# Band gaps of crystals that contain arsenic

In this exercise we look at 15 crystals that contain arsenic. Their band gaps were calculated with r2SCAN+SOC, using VASP 6.6.1, and are listed in the table. Before these calculations, the structures had been relaxed with another method, r2SCAN. Only the formula is needed for the mean atomic mass, so it does not depend on the calculations.

```
crystal        structure  band gap (eV)  mean atomic mass (u)
BAs            rock salt           0.00                  42.9
Mg3Sb2As2P2         Cmm2           0.00                  58.7
IrAs2             P2_1/c           0.85                 114.0
Ga2AsP             P-4m2           1.48                  61.3
BAs             wurtzite           1.26                  42.9
Mg3Sb2As2P2        P-42m           0.00                  58.7
AlB3As4             Amm2           0.71                  44.9
Al3GaSbAs3           R3m           0.36                  62.1
Ca2AsI              P3m1           2.20                  70.5
GaInSbAs            P3m1           0.00                  95.3
BAs            NiAs type           0.00                  42.9
NiAs           NiAs type           0.00                  66.8
Fe3As              Pm-3n           0.00                  60.6
BAs          zinc blende           1.31                  42.9
Ga4AsP3            P-43m           1.52                  55.8
```

Although Ga2AsP and Fe3As match closely in mean atomic mass, at 61.3 u and 60.6 u, their band gap is clearly different, 1.48 eV against 0.00 eV. No clear connection between mean atomic mass and band gap appears among the crystals listed.

Keep in mind that some of these crystals exist only on paper. Whether each of them can be made is not something these calculations tell us.